# Young's modulus and Poisson's ratio for a set of crystals of space group C2/m

The Young's modulus and Poisson's ratio of 9 crystals of space group C2/m are collected here. Each value is the result of a calculation with MACE-MPA-0 in MACE 0.3.16.

```json
[
  {"crystal": "LaLuS3", "Young's modulus (GPa)": 42.14, "Poisson's ratio": 0.387},
  {"crystal": "FeCoW4B4", "Young's modulus (GPa)": 520.65, "Poisson's ratio": 0.278},
  {"crystal": "Ga2In2SiO8", "Young's modulus (GPa)": 157.18, "Poisson's ratio": 0.317},
  {"crystal": "ZrGeO4", "Young's modulus (GPa)": 71.43, "Poisson's ratio": 0.407},
  {"crystal": "In2Ag3BiO6", "Young's modulus (GPa)": 72.53, "Poisson's ratio": 0.369},
  {"crystal": "Nb3CrN4", "Young's modulus (GPa)": 231.32, "Poisson's ratio": 0.351},
  {"crystal": "Ge7TeSe6", "Young's modulus (GPa)": 82.53, "Poisson's ratio": 0.274},
  {"crystal": "Sr3Pt2O7", "Young's modulus (GPa)": 129.77, "Poisson's ratio": 0.322},
  {"crystal": "ZrHfN2", "Young's modulus (GPa)": 334.52, "Poisson's ratio": 0.288}
]
```

There is a broad trend in the table. A higher Young's modulus tends to go with a lower Poisson's ratio, though not in every case. Nb3CrN4 and Ge7TeSe6 go against this. Although Nb3CrN4 has the higher Young's modulus of the two (231.32 GPa and 82.53 GPa), its Poisson's ratio of 0.351 is higher than the 0.274 of Ge7TeSe6. At one end of the Poisson's ratio column stands ZrGeO4 with 0.407. At the other end stands Ge7TeSe6 with 0.274.